Crystals of space group C2/m, calculated mean nearest-neighbour distance and density

For 11 crystals of space group C2/m, the table lists mean nearest-neighbour distance and density as calculated at the r2SCAN level in the unnamed code. The mean atomic mass needs no calculation. I derived it from the formula of each crystal.

```
crystal,mean atomic mass (u),mean nearest-neighbour distance (Å),density (g/cm³)
MgAs2O6,30.02,1.72,4.047
ZnCd2C3N6,34.19,1.50,4.622
Sc4GaN5,31.96,2.21,4.817
Ge3Sn,84.15,2.51,5.436
Co3Ir2Si10,56.14,2.30,6.878
Zr2CN,52.12,2.31,6.885
AlGa2Ag3O6,48.84,1.98,6.964
TaNb3V2C6,52.80,2.14,8.336
CaAu2Sn2,134.29,2.84,9.126
TiTa4Mo,144.60,2.75,13.785
Ta2WC3,96.96,2.20,14.831
```

On the whole, the mean nearest-neighbour distance rises with the mean atomic mass, though not for every pair. Ta2WC3 and Zr2CN go against this: Ta2WC3 has the higher mean atomic mass of the two (96.96 u against 52.12 u), yet its mean nearest-neighbour distance is smaller (2.20 Å against 2.31 Å). Of all entries, CaAu2Sn2 shows the largest mean nearest-neighbour distance (2.84 Å) and ZnCd2C3N6 the smallest (1.50 Å).